### Crystals with the half-Heusler structure: band gap, formation energy and lattice parameter a

The table lists band gap, formation energy and lattice parameter a for 8 crystals with the half-Heusler structure, calculated with r2SCAN in VASP.

```json
[
  {"crystal": "ZrPdSi", "band gap (eV)": 0.9, "formation energy (eV/atom)": -0.846, "a (Å)": 6.077},
  {"crystal": "LiAlGe", "band gap (eV)": 0.3, "formation energy (eV/atom)": -0.374, "a (Å)": 5.961},
  {"crystal": "ZnAgN", "band gap (eV)": 0.0, "formation energy (eV/atom)": 0.723, "a (Å)": 5.436},
  {"crystal": "ZrSeO", "band gap (eV)": 1.3, "formation energy (eV/atom)": -1.700, "a (Å)": 5.967},
  {"crystal": "HfCoBi", "band gap (eV)": 1.1, "formation energy (eV/atom)": -0.346, "a (Å)": 6.144},
  {"crystal": "TiAlMo", "band gap (eV)": 0.0, "formation energy (eV/atom)": 0.576, "a (Å)": 6.090},
  {"crystal": "NbRhPb", "band gap (eV)": 1.0, "formation energy (eV/atom)": -0.265, "a (Å)": 6.253},
  {"crystal": "LiTlC", "band gap (eV)": 0.0, "formation energy (eV/atom)": 0.709, "a (Å)": 5.552}
]
```

ZnAgN has the highest formation energy in the table, 0.723 eV/atom, and ZrSeO the lowest, −1.700 eV/atom. A smaller band gap is mostly found in crystals whose formation energy is higher. The trend fails for HfCoBi against ZrPdSi. Formation energy: −0.346 eV/atom and −0.846 eV/atom. Band gap: 1.1 eV and 0.9 eV. So HfCoBi has the higher formation energy, yet its band gap is larger.